Crystals that contain vanadium: density of states near the Fermi level and volume per atom

10 crystals that contain vanadium were calculated with PBE in GPAW. The table gives their density of states near the Fermi level and volume per atom. Unlike the other columns, mean atomic mass follows directly from the formula.

```
crystal   structure  DOS within 0.2 eV of the Fermi level (states/eV per atom)  mean atomic mass (u)  volume per atom (Å³)
TiVPb2O6     P4/mmm                                                      0.215                    61                 12.24
V2B3           Cmcm                                                      0.410                    27                  8.37
VMo3N4        P-3m1                                                      0.442                    49                  9.76
VAs            Pnma                                                      0.605                    63                 15.39
TiVSi2       P2_1/m                                                      0.690                    39                 14.12
V2Mn      CdI2 type                                                      0.754                    52                 12.40
VCo2Si      Heusler                                                      0.835                    49                 11.47
TaVGe2         R-3m                                                      1.053                    94                 17.15
ZrV       CsCl type                                                      1.368                    71                 18.68
Ti7V          P-6m2                                                      1.377                    48                 16.90
```

The volume per atom and the density of states near the Fermi level tend to increase together across the table. Compare VAs with VCo2Si: volume per atom 15.39 Å³ and 11.47 Å³, density of states near the Fermi level 0.605 states/eV per atom and 0.835 states/eV per atom. Here the larger volume per atom comes with the lower density of states near the Fermi level. TiVPb2O6: volume per atom 12.24 Å³, density of states near the Fermi level 0.215 states/eV per atom. V2Mn: volume per atom 12.40 Å³, density of states near the Fermi level 0.754 states/eV per atom. Close in volume per atom, far apart in density of states near the Fermi level. The density of states near the Fermi level ranges from 0.215 states/eV per atom for TiVPb2O6 to 1.377 states/eV per atom for Ti7V.